Screening of crystals that contain oxygen by net spin moments per atom

For this screening we calculated the net spin moments per atom of 11 crystals that contain oxygen using r2SCAN as implemented in VASP, and the results are collected in the table. We took structures that had already been relaxed with PBE+U. Mean atomic masses are included for reference. They come from the formulas, not from the calculations.

\begin{tabular}{lrrr}
\hline
crystal & structure & net moment per atom (μB) & mean atomic mass (u) \\
\hline
Cs6Mn2O5 & P4\_2/mnm & 0.000 & 75.95 \\
Ni2Bi3O7 & Cmc2\_1 & 0.000 & 71.36 \\
RbLiMnO3 & Cmcm & 0.000 & 32.56 \\
BaVBO5 & P3\_221 & 0.000 & 34.88 \\
Rb2Co2O3F2 & Cm & 0.000 & 41.64 \\
Ta2Zn2NiO8 & C2/c & 0.154 & 52.26 \\
MnIn6Si2O9 & Fm-3m & 0.166 & 52.45 \\
Ba3VCr2O9 & P6\_3/mmc & 0.333 & 47.39 \\
MnTl5O4 & Pmn2\_1 & 0.400 & 114.08 \\
Ba2Cr2SiO7 & P2\_1 & 0.500 & 43.23 \\
Co2NiO4 & Imma & 0.571 & 34.37 \\
\hline
\end{tabular}

The mean atomic mass does not follow the net spin moment per atom in any obvious way here.